How crystals of three elements compare in effective hole mass, band gap and effective electron mass

For 10 crystals of three elements, we calculate the effective hole mass, band gap and effective electron mass with HLE17, running the calculations in VASP 6.6.1, and collect the results in the table below. The structures come from an earlier relaxation with HSE06.

| crystal | structure | hole mass (mₑ) | band gap (eV) | electron mass (mₑ) |
|---|---|---|---|---|
| Pb2TeSe | P4/mmm | 0.163 | 0.908 | 0.19 |
| HfPbN2 | P4/nmm | 0.365 | 1.218 | 0.28 |
| ZnSiAs2 | I-42d | 0.203 | 1.332 | 0.09 |
| InAgS2 | I-42d | 0.593 | 1.462 | 0.22 |
| SbNO | I2_12_12_1 | 5.000 | 1.661 | 0.71 |
| ScAgS2 | I-42d | 1.646 | 2.311 | 1.60 |
| Cs2PtCl6 | Fm-3m | 5.340 | 2.404 | 1.50 |
| Sc3Ga5N8 | I-4m2 | 1.726 | 2.676 | 0.28 |
| TaNbO5 | Cm | 1.412 | 3.020 | 0.85 |
| Zr3TiO8 | I-42m | 1.882 | 3.429 | 3.36 |

Crystals with a larger effective electron mass mostly have a larger effective hole mass as well. The trend does not hold for ScAgS2 and SbNO. The effective electron mass of ScAgS2 (1.60 mₑ) exceeds that of SbNO (0.71 mₑ), while the effective hole mass of ScAgS2 (1.646 mₑ) is smaller than the 5.000 mₑ of SbNO. No crystal here has an effective hole mass above that of Cs2PtCl6, 5.340 mₑ, and none falls below that of Pb2TeSe, 0.163 mₑ.